# Lattice parameter a and density of crystals of the CsCl type

Below are 17 crystals of the CsCl type. The lattice parameter a and density in the table come from PBEsol calculations run in the unnamed plane-wave code. The mean atomic mass is given by the composition, so it does not come out of the calculations.

| crystal | mean atomic mass (u) | a (Å) | density (g/cm³) |
|---|---|---|---|
| GaN | 41.87 | 2.70 | 7.04 |
| AlNi | 42.84 | 2.86 | 6.07 |
| RuSi | 64.58 | 2.91 | 8.70 |
| CuPd | 84.98 | 2.96 | 10.86 |
| MnRh | 78.92 | 2.99 | 9.83 |
| TiRu | 74.47 | 3.05 | 8.73 |
| ZnAg | 86.62 | 3.12 | 9.49 |
| ZnAu | 131.18 | 3.13 | 14.23 |
| MnAu | 125.95 | 3.15 | 13.38 |
| TaAs | 127.94 | 3.18 | 13.24 |
| ScAu | 120.96 | 3.36 | 10.62 |
| CaIn | 77.45 | 3.79 | 4.72 |
| BaZn | 101.36 | 4.00 | 5.28 |
| RbAu | 141.22 | 4.02 | 7.21 |
| RbBr | 82.69 | 4.07 | 4.07 |
| CsAu | 164.94 | 4.16 | 7.58 |
| CsI | 129.91 | 4.50 | 4.73 |

GaN sits at the low end with a lattice parameter a of 2.70 Å, and CsI at the high end with 4.50 Å. There is a tendency for the mean atomic mass to be higher where the lattice parameter a is larger. An exception to this is RbBr compared with ZnAu. Its lattice parameter a is larger (4.07 Å against 3.13 Å), and still its mean atomic mass (82.69 u) is lower than that of ZnAu (131.18 u). RbAu and RbBr have nearly the same lattice parameter a (4.02 Å and 4.07 Å), but clearly different mean atomic masses: 141.22 u and 82.69 u.